We run PBE calculations in VASP 6.6.1 on 16 point defects in crystals that contain molybdenum and collect their maximum shift of a host atom and density of states near the Fermi level in the table below.

<table>
<tr><th>crystal</th><th>crystal structure</th><th>defect</th><th>max. shift of a host atom (Å)</th><th>DOS within 0.4 eV of the Fermi level (states/eV per atom)</th></tr>
<tr><td>TaCo6Mo</td><td>P4/mmm</td><td>Co vacancy (next to 8 Co and 4 Mo), cell of 31 atoms</td><td>0.1</td><td>0.943</td></tr>
<tr><td>ScTaMo4</td><td>F-43m</td><td>Mo-on-Sc antisite, cell of 24 atoms</td><td>0.0</td><td>0.713</td></tr>
<tr><td>W3Mo5</td><td>Pmmm</td><td>Mo vacancy (site 2 of 4), cell of 31 atoms</td><td>0.0</td><td>0.595</td></tr>
<tr><td>TiNb2MoN4</td><td>P-6m2</td><td>N vacancy (next to 3 Mo and 3 Nb), cell of 31 atoms</td><td>0.1</td><td>0.541</td></tr>
<tr><td>W5MoN6</td><td>Pmm2</td><td>N vacancy (site 3 of 4), cell of 23 atoms</td><td>0.1</td><td>0.461</td></tr>
<tr><td>Cu2MoSnS6</td><td>R3</td><td>Mo-on-Cu antisite (3-fold site), cell of 30 atoms</td><td>1.2</td><td>0.449</td></tr>
<tr><td>NbMoN2</td><td>P-6m2</td><td>Nb-on-Mo antisite, cell of 36 atoms</td><td>0.0</td><td>0.426</td></tr>
<tr><td>MoN</td><td>P6_3mc</td><td>O interstitial, cell of 33 atoms</td><td>0.3</td><td>0.425</td></tr>
<tr><td>WMo3Si4Ge4</td><td>P4mm</td><td>Si vacancy (next to 4 Ge, 5 Mo and 1 Si), cell of 23 atoms</td><td>0.2</td><td>0.415</td></tr>
<tr><td>TaMo2N3</td><td>Pmm2</td><td>N vacancy (site 3 of 4), cell of 23 atoms</td><td>0.1</td><td>0.405</td></tr>
<tr><td>TiMoN2</td><td>P-6m2</td><td>Ti-on-Mo antisite, cell of 36 atoms</td><td>0.0</td><td>0.354</td></tr>
<tr><td>WMoSi4</td><td>Cmmm</td><td>Si vacancy (next to 3 Mo, 5 Si and 2 W), cell of 35 atoms</td><td>0.2</td><td>0.310</td></tr>
<tr><td>MoSi2C3</td><td>P3m1</td><td>C vacancy (site 2 of 6), cell of 47 atoms</td><td>0.1</td><td>0.290</td></tr>
<tr><td>CrMoB8</td><td>C2/m</td><td>B vacancy (site 2 of 4), cell of 29 atoms</td><td>0.2</td><td>0.240</td></tr>
<tr><td>NbWMoSi6</td><td>Imm2</td><td>N interstitial, cell of 28 atoms</td><td>0.2</td><td>0.222</td></tr>
<tr><td>Al5CuWMo</td><td>P4/mmm</td><td>Cu vacancy, cell of 31 atoms</td><td>0.0</td><td>0.201</td></tr>
</table>

Density of states near the Fermi level goes up and down with no clear relation to maximum shift of a host atom in these crystals. Of all these crystals, the Cu vacancy in Al5CuWMo shows the lowest density of states near the Fermi level at 0.201 states/eV per atom, while the Co vacancy in TaCo6Mo reaches 0.943 states/eV per atom, the highest density of states near the Fermi level here.